## Overview of lattice parameter b and volume per atom in crystals of space group Pnma

This page collects the lattice parameter b and volume per atom of 6 crystals of space group Pnma, as calculated with r2SCAN+D4 in VASP. The mean atomic mass was worked out from the formula of each crystal, not from the calculations.

| crystal | b (Å) | volume per atom (Å³) | mean atomic mass (u) |
|---|---|---|---|
| BiSCl | 3.9920 | 26.0 | 92 |
| BiSBr | 4.0591 | 27.7 | 107 |
| BiSeCl | 4.0188 | 28.1 | 108 |
| HgO | 5.5122 | 16.3 | 108 |
| SbSeI | 4.1460 | 32.4 | 109 |
| BiSI | 4.1801 | 31.4 | 123 |

HgO has the largest lattice parameter b in the table, at 5.5122 Å, while BiSCl has the smallest lattice parameter b, at 3.9920 Å. On the whole, crystals with a higher mean atomic mass also have a larger lattice parameter b, though the trend is not strict. This does not hold for SbSeI and HgO. The mean atomic mass of SbSeI is higher (109 u against 108 u), but its lattice parameter b of 4.1460 Å is smaller than the 5.5122 Å of HgO.